# Young's modulus and transverse speed of sound of crystals of three elements

The table lists Young's modulus and transverse speed of sound for 14 crystals of three elements. All values were calculated with PBE in VASP.

| crystal | structure | Young's modulus (GPa) | transverse speed of sound (km/s) |
|---|---|---|---|
| Cs2SnI6 | Fm-3m | 8.8 | 0.9 |
| Na3LiCl4 | P-43m | 11.5 | 1.6 |
| Ba4TeSe3 | Pm-3m | 49.8 | 2.0 |
| SnCO4 | I-4 | 44.8 | 2.0 |
| La2MgZn | P4/mmm | 56.3 | 2.1 |
| Na2NiF6 | Fm-3m | 35.9 | 2.1 |
| ZnCdO2 | P3m1 | 71.9 | 2.1 |
| Ba2SnO4 | Pbam | 93.2 | 2.4 |
| TaFeSb | half-Heusler | 227.7 | 2.8 |
| YGaO3 | P3m1 | 105.4 | 2.9 |
| Al5AuS8 | F-43m | 90.0 | 3.0 |
| Zn3BeS4 | P-43m | 100.2 | 3.2 |
| MgSnN2 | I-42d | 153.8 | 3.5 |
| Zr4C3N | Pm-3m | 415.7 | 5.1 |

The highest transverse speed of sound in the table is that of Zr4C3N, 5.1 km/s. The lowest is that of Cs2SnI6, 0.9 km/s. As a rule, the Young's modulus is higher in crystals whose transverse speed of sound is higher. Zn3BeS4 and TaFeSb are an example of an exception. Although the transverse speed of sound of Zn3BeS4 is higher, at 3.2 km/s against 2.8 km/s, its Young's modulus is lower, at 100.2 GPa against 227.7 GPa.